Oxygen vacancies: gap between filled and empty levels, outward shift of the neighbours and maximum shift of a host atom

The following gap between filled and empty levels, outward shift of the neighbours and maximum shift of a host atom of 12 oxygen vacancies come from calculations I ran in VASP 6.6.1 with PBEsol.

```
crystal	crystal structure	defect	gap between filled and empty levels (eV)	mean outward shift of neighbours (Å)	max. shift of a host atom (Å)
MgScGaO4	R3m	O vacancy (next to 1 Ga and 3 Sc), cell of 27 atoms	2.256	-0.12	0.89
Cd2WMoO8	P2	O vacancy (site 4 of 4), cell of 23 atoms	0.997	0.28	0.87
Ta3SbO10	Pm	O vacancy (site 8 of 10), cell of 27 atoms	2.303	-0.03	0.62
B3BiO6	C2	O vacancy (site 3 of 3), cell of 29 atoms	2.765	-0.31	0.43
MgZnCd2O4	Pm	O vacancy (next to 3 Cd and 1 Mg), cell of 31 atoms	1.385	-0.16	0.30
NaAl3H6Se2O14	R-3m	O vacancy (2-fold site), cell of 25 atoms	3.344	-0.14	0.28
ZrTi3O8	Cm	O vacancy (site 2 of 8), cell of 35 atoms	0.000	0.04	0.27
La5YO9	R3	O vacancy (site 5 of 5), cell of 29 atoms	0.512	0.06	0.16
Ba2LaTaO6	C2/m	O vacancy (4-fold site), cell of 29 atoms	0.342	0.02	0.13
LiTaO3	R3c	O vacancy, cell of 39 atoms	0.478	0.02	0.11
Mg4HfTiO8	P222_1	O vacancy (site 2 of 4), cell of 27 atoms	0.718	0.01	0.09
Y2TeO2	I4/mmm	O vacancy, cell of 24 atoms	0.060	0.04	0.04
```

I find the largest value of gap between filled and empty levels for the O vacancy in NaAl3H6Se2O14, 3.344 eV, and the smallest for the O vacancy in ZrTi3O8, 0.000 eV. As a rule, a larger gap between filled and empty levels goes with a smaller outward shift of the neighbours here, with some exceptions. The O vacancy in Cd2WMoO8 goes against this. Its gap between filled and empty levels is larger than that of the O vacancy in Ba2LaTaO6 (0.997 eV against 0.342 eV), yet its outward shift of the neighbours is larger (0.28 Å against 0.02 Å).